Crystals of four elements: computed mean nearest-neighbour distance, minimum optical phonon frequency, minimum direct gap and formation energy

The table lists the mean nearest-neighbour distance, minimum optical phonon frequency, minimum direct gap and formation energy of 9 crystals of four elements, which we calculate with PBE in the unnamed plane-wave code.

```
crystal             mean nearest-neighbour distance (Å)  min. optical phonon at Γ (cm⁻¹)  minimum direct gap (eV)  formation energy (eV/atom)
GaInAsP (P-4m2)                                   2.502                             52.8                      0.2                       -0.28
Ba2H3S6N (P-62m)                                  1.789                            -53.7                      0.8                       -0.62
Cs2LiPb3I9 (P-3m1)                                3.396                           -151.3                      1.5                       -0.98
GaInAg2O4 (P-6m2)                                 2.102                             18.4                      1.0                       -1.08
Ca4BiSbO (I4mm)                                   2.730                             65.6                      1.2                       -1.57
SrCaSn2O6 (I-42m)                                 2.167                           -141.6                      1.8                       -2.17
LiZr2BiO6 (P4/mmm)                                2.223                           -236.9                      2.4                       -2.42
Ba2YNbO6 (Fm-3m)                                  2.232                            -89.5                      3.0                       -3.10
La2ScAl3O9 (P-3m1)                                2.025                           -256.4                      2.2                       -3.11
```

In most cases a larger minimum direct gap comes with a lower minimum optical phonon frequency. A case that does not fit is the comparison of Ca4BiSbO (minimum direct gap 1.2 eV, minimum optical phonon frequency 65.6 cm⁻¹) with Ba2H3S6N (minimum direct gap 0.8 eV, minimum optical phonon frequency -53.7 cm⁻¹), where the larger minimum direct gap is accompanied by a higher minimum optical phonon frequency. Ca4BiSbO has the highest minimum optical phonon frequency in the table (65.6 cm⁻¹), and La2ScAl3O9 has the lowest minimum optical phonon frequency (-256.4 cm⁻¹).

Each negative frequency in the table represents an imaginary phonon frequency. Its presence tells us that the structure, in this form, is not stable.